Summary of surface energy and work function in films that contain silicon

Using Quantum ESPRESSO 7.5 with PBE, we computed surface energy and work function for 17 films that contain silicon. The values follow.

```json
[
  {"crystal": "AlW2Si3(110)", "crystal structure": "P4mm", "film": "4.6 Å", "surface energy (J/m²)": 2.076, "work function (eV)": 4.52},
  {"crystal": "CrMoSiGe(001)", "crystal structure": "P2_1", "film": "4.8 Å", "surface energy (J/m²)": 1.587, "work function (eV)": 4.48},
  {"crystal": "TiNbSi2(100)", "crystal structure": "Immm", "film": "7.1 Å", "surface energy (J/m²)": 1.894, "work function (eV)": 3.99},
  {"crystal": "YNbSi4(010)", "crystal structure": "Amm2", "film": "7.3 Å", "surface energy (J/m²)": 1.493, "work function (eV)": 4.38},
  {"crystal": "IrSi(100)", "crystal structure": "Pnma", "film": "8.4 Å", "surface energy (J/m²)": 2.490, "work function (eV)": 4.99},
  {"crystal": "Ni3Pd2PtSi3(010)", "crystal structure": "Amm2", "film": "21.3 Å", "surface energy (J/m²)": 1.653, "work function (eV)": 4.73},
  {"crystal": "NiPdSiGe(010)", "crystal structure": "Pmc2_1", "film": "12.1 Å", "surface energy (J/m²)": 1.414, "work function (eV)": 4.26},
  {"crystal": "LaRuSi3(100)", "crystal structure": "I4mm", "film": "4.3 Å", "surface energy (J/m²)": 1.326, "work function (eV)": 4.10},
  {"crystal": "TiSi(010)", "crystal structure": "Cmmm", "film": "12.7 Å", "surface energy (J/m²)": 1.138, "work function (eV)": 3.57},
  {"crystal": "CoNi2Si6(11-20)", "crystal structure": "P-3m1", "film": "3.8 Å", "surface energy (J/m²)": 1.375, "work function (eV)": 4.59},
  {"crystal": "CoSi(001)", "crystal structure": "P2_13", "film": "4.4 Å", "surface energy (J/m²)": 1.865, "work function (eV)": 4.63},
  {"crystal": "HfTaSi(110)", "crystal structure": "Fmmm", "film": "4.5 Å", "surface energy (J/m²)": 2.186, "work function (eV)": 3.96},
  {"crystal": "Ti2SiTe6(010)", "crystal structure": "C2/m", "film": "5.4 Å", "surface energy (J/m²)": 0.471, "work function (eV)": 4.82},
  {"crystal": "SiC(11-20)", "crystal structure": "R-3m", "film": "13.9 Å", "surface energy (J/m²)": 2.402, "work function (eV)": 4.81},
  {"crystal": "PdPtSi2(010)", "crystal structure": "Pmc2_1", "film": "12.2 Å", "surface energy (J/m²)": 1.884, "work function (eV)": 4.76},
  {"crystal": "MoSiGe(001)", "crystal structure": "Cmcm", "film": "11.6 Å", "surface energy (J/m²)": 1.872, "work function (eV)": 4.22},
  {"crystal": "Pd2Si(10-10)", "crystal structure": "P-62m", "film": "11.3 Å", "surface energy (J/m²)": 1.403, "work function (eV)": 4.72}
]
```

Sorting by the surface energy gives no clear trend in the work function.